## Lattice parameter a, density and band gap of crystals of space group P4_2/nmc

Below, 9 crystals of space group P4_2/nmc are compared by their lattice parameter a, density and band gap. Every entry is a calculated result, obtained with PBE+D3(BJ) in VASP.

```
crystal  a (Å)  density (g/cm³)  band gap (eV)
CdCl2     4.43            3.992           2.65
MnCl2     3.87            2.718           1.80
ZnCl2     3.68            3.133           3.80
PbS2      4.05            5.804           0.00
ZrSe2     4.60            5.890           0.44
SnS2      3.77            3.990           0.91
ZrS2      4.37            4.272           0.79
SiS2      3.35            2.496           1.54
HgI2      4.42            6.258           1.06
```

The lattice parameter a ranges from 3.35 Å for SiS2 to 4.60 Å for ZrSe2. In general, the density rises with the lattice parameter a, though not in every case.

The tendency does not hold for CdCl2 and PbS2: CdCl2 has the larger lattice parameter a, 4.43 Å against 4.05 Å, but a lower density, 3.992 g/cm³ against 5.804 g/cm³. CdCl2 and HgI2 have nearly the same lattice parameter a, at 4.43 Å and 4.42 Å. Their densities, however, differ clearly: 3.992 g/cm³ and 6.258 g/cm³.